Values of volume per atom, density and band gap are given for 6 crystals of two elements. All were obtained from r2SCAN+D4 calculations performed with the unnamed code.

| crystal | structure | volume per atom (Å³) | density (g/cm³) | band gap (eV) |
|---|---|---|---|---|
| PbS | rock salt | 26.35 | 7.54 | 0.6 |
| InP | zinc blende | 25.51 | 4.75 | 1.1 |
| GaAs | zinc blende | 22.46 | 5.35 | 1.1 |
| ZnS | zinc blende | 19.35 | 4.18 | 2.8 |
| Ag2O | Pn-3m | 17.71 | 7.24 | 0.3 |
| SiC | zinc blende | 10.27 | 3.24 | 1.7 |

- A higher density tends to accompany a smaller band gap, though not in every case.
- PbS and Ag2O are one exception. PbS has the higher density of the two, 7.54 g/cm³ compared with 7.24 g/cm³, while its band gap, 0.6 eV, is larger than that of Ag2O, 0.3 eV.
- The largest and smallest values of the band gap are those of ZnS (2.8 eV) and Ag2O (0.3 eV).